**Comparing longitudinal speed of sound, Debye temperature and mean nearest-neighbour distance among crystals of two elements**

Using UPET 0.3.1 with PET-OMAD-S, the longitudinal speed of sound, Debye temperature and mean nearest-neighbour distance were calculated for 15 crystals of two elements, and the results are gathered in the table.

\begin{tabular}{lrrrr}
\hline
crystal & structure & longitudinal speed of sound (km/s) & elastic Debye temperature (K) & mean nearest-neighbour distance (Å) \\
\hline
LaCu & CsCl type & 3.331 & 163.99 & 3.10 \\
Mg2Sn & antifluorite & 4.533 & 277.16 & 2.92 \\
SnS & rock salt & 4.245 & 253.13 & 2.87 \\
ZnAu3 & Cu3Au type & 3.285 & 157.68 & 2.84 \\
Pd3Ir & Cu3Au type & 4.871 & 346.25 & 2.73 \\
NaGe2 & CdI2 type & 3.615 & 228.24 & 2.69 \\
HfAs & rock salt & 4.332 & 276.34 & 2.68 \\
TiAl2 & fluorite & 5.444 & 274.10 & 2.66 \\
PtSi & NiAs type & 4.684 & 291.96 & 2.51 \\
AlNi & C2/m & 6.441 & 500.52 & 2.44 \\
SiGe5 & I-4m2 & 5.055 & 344.80 & 2.43 \\
Si3Sn & Fmm2 & 5.542 & 336.43 & 2.42 \\
Si7Ge3 & R3m & 6.569 & 451.15 & 2.37 \\
HfBe5 & P6/mmm & 6.452 & 622.55 & 2.23 \\
AlF3 & R-3c & 6.051 & 620.94 & 1.81 \\
\hline
\end{tabular}

There is a general trend for the longitudinal speed of sound to be higher where the Debye temperature is higher. Still, there are departures from the trend, such as PtSi and TiAl2. Here PtSi has the higher Debye temperature, at 291.96 K against 274.10 K, while its longitudinal speed of sound is lower, at 4.684 km/s against 5.444 km/s.

At one end of the range sits HfBe5, with a Debye temperature of 622.55 K. At the other end is ZnAu3, with 157.68 K. Taken as a group, the 3 crystals that contain aluminium show a mean Debye temperature of 465.19 K. For the remaining crystals the mean is 312.47 K.